Summary of band gap, ionisation energy and electron affinity across films with (110) faces

Entries: 12 films with (110) faces. Columns: band gap, ionisation energy and electron affinity, as calculated with PBE+D3 in CP2K 2026.2. Structures were relaxed beforehand with PBE.

```
crystal         crystal structure    film  band gap (eV)  ionisation energy (eV)  electron affinity (eV)
Si2GeC(110)                Pmc2_1   6.0 Å           0.38                   4.849                     4.5
InCuSe2(110)                I-42d   8.3 Å           0.61                   4.981                     4.4
Sb4Te3Se3(110)               C2/m   7.0 Å           0.85                   4.961                     4.1
AlAs(110)             zinc blende  18.2 Å           0.98                   5.381                     4.4
AgPS3(110)                   C2/m   5.7 Å           1.57                   5.742                     4.2
BaSe(110)               rock salt  14.1 Å           1.69                   3.903                     2.2
GeSnO4(110)                I4_1md   4.7 Å           1.89                   8.271                     6.4
NaLaO2(110)              I4_1/amd   6.8 Å           1.90                   3.599                     1.7
MgTe(110)             zinc blende  16.1 Å           2.16                   5.065                     2.9
Cs2GaAgF6(110)              Fm-3m   9.5 Å           2.66                   6.383                     3.7
AlN(110)              zinc blende  15.6 Å           2.82                   5.716                     2.9
Cs2LiCl3(110)                Cmcm   8.4 Å           4.31                   5.228                     0.9
```

Crystals with a larger electron affinity mostly have a smaller band gap. GeSnO4(110) and Sb4Te3Se3(110) run against this: GeSnO4(110) has the larger electron affinity (6.4 eV against 4.1 eV), yet its band gap is larger, 1.89 eV against 0.85 eV. Of all entries, GeSnO4(110) has the largest electron affinity at 6.4 eV, while Cs2LiCl3(110) has the smallest at 0.9 eV.